Formation energy and band gap of crystals of space group Cm that contain sulfur

This table lists the formation energy and band gap of 17 crystals of space group Cm that contain sulfur. The values were calculated with PBEsol in SIESTA 5.4.2. The mean atomic mass depends only on the chemical formula. It is therefore not a calculated property.

```
crystal        mean atomic mass (u)  formation energy (eV/atom)  band gap (eV)
ScInS3                        51.19                     -1.3005          0.959
ZnCu2SnSe3S                   72.52                     -0.3346          0.000
InSbTe2S                     104.77                     -0.0273          0.000
HfCu2HgSeS3                   85.17                     -0.6332          0.714
Mg3Zn2CdSe3S3                 54.10                     -0.9731          1.734
Ge3Sn2Te3S2                   90.22                     -0.2571          0.241
Cu2GeS3                       49.32                     -0.3128          0.000
Cd12TeSe9S2                   93.81                     -0.5561          0.728
Cd4Te2SeS                    101.98                     -0.4326          0.160
Li4Sn2SO5                     31.44                     -1.7155          1.878
Zn4Te2SeS                     78.47                     -0.4352          0.448
Zn2Cd2HgSe3S2                 85.72                     -0.5417          0.562
NbVWS8                        53.11                     -0.5555          0.000
Zn5CdTeSeS4                   64.51                     -0.5980          1.003
SnSeS                         76.58                     -0.4616          0.346
Cu2HgSnSeS3                   77.69                     -0.3208          0.000
Mg5HgTe5S                     82.68                     -0.7843          1.608
```

A mean band gap of 0.178 eV is found for the 4 crystals that contain copper. The remaining crystals give a mean of 0.744 eV. Crystals with a larger band gap tend to have a lower formation energy. This is a general trend and not a strict rule. The trend does not hold for Ge3Sn2Te3S2 and NbVWS8. Ge3Sn2Te3S2 has a band gap of 0.241 eV, while NbVWS8 has 0.000 eV. However, Ge3Sn2Te3S2 has a formation energy of -0.2571 eV/atom, which is higher than the -0.5555 eV/atom of NbVWS8. The tendency also fails for Mg5HgTe5S and ScInS3. Mg5HgTe5S has a band gap of 1.608 eV, while ScInS3 has 0.959 eV. So Mg5HgTe5S has the larger band gap. Its formation energy is higher, though, with -0.7843 eV/atom against -1.3005 eV/atom for ScInS3.

Measured band gaps are usually larger than those from PBEsol.